Point defects in crystals that contain oxygen: maximum atomic spin moment and maximum gap near the Fermi level

For 10 point defects in crystals that contain oxygen, maximum atomic spin moment and maximum gap near the Fermi level were calculated with BEEF-vdW using VASP 6.6.1. The results are given below. Prior to these calculations, all structures were relaxed with HSE06.

```
crystal    crystal structure                                    defect  max. spin moment of an atom (μB)  max. gap near the Fermi level (eV)
Li2O                    Pnma                 P-doped, cell of 48 atoms                             0.315                                 3.9
Y2O3                    Ia-3                 H-doped, cell of 40 atoms                             0.138                                 3.4
HfO2                  Pca2_1                                   12.5% H                             0.202                                 2.8
Si2N2O                Cmc2_1  far pair of Nb dopants, cell of 40 atoms                             0.733                                 2.4
Sr2Hf3O8                C2/m                 P-doped, cell of 26 atoms                             0.335                                 2.0
SrZrO3                  Pnma                                   4.17% P                             0.327                                 1.6
AlWO4                   C2/m                Br-doped, cell of 36 atoms                             0.285                                 0.8
CaGe2O5                 Pbam                 P-doped, cell of 32 atoms                             0.364                                 0.7
SnO2                P4_2/mnm                Ru-doped, cell of 24 atoms                             1.444                                 0.5
LiLa2FeO6                R-3                                   16.7% S                             2.382                                 0.5
```

Crystals with a larger maximum atomic spin moment mostly have a smaller maximum gap near the Fermi level. Si2N2O (far pair of Nb dopants) and Br-doped AlWO4 deviate from this tendency. Si2N2O (far pair of Nb dopants) has the larger maximum atomic spin moment of the two (0.733 μB against 0.285 μB), yet its maximum gap near the Fermi level is larger than that of Br-doped AlWO4 (2.4 eV against 0.8 eV). The comparison of P-doped Li2O with HfO2 with 12.5% H gives a further deviation. Although the maximum atomic spin moment of P-doped Li2O is larger (0.315 μB against 0.202 μB), the maximum gap near the Fermi level of P-doped Li2O is larger (3.9 eV against 2.8 eV). Maximum atomic spin moment ranges from 0.138 μB for H-doped Y2O3 to 2.382 μB for LiLa2FeO6 with 16.7% S.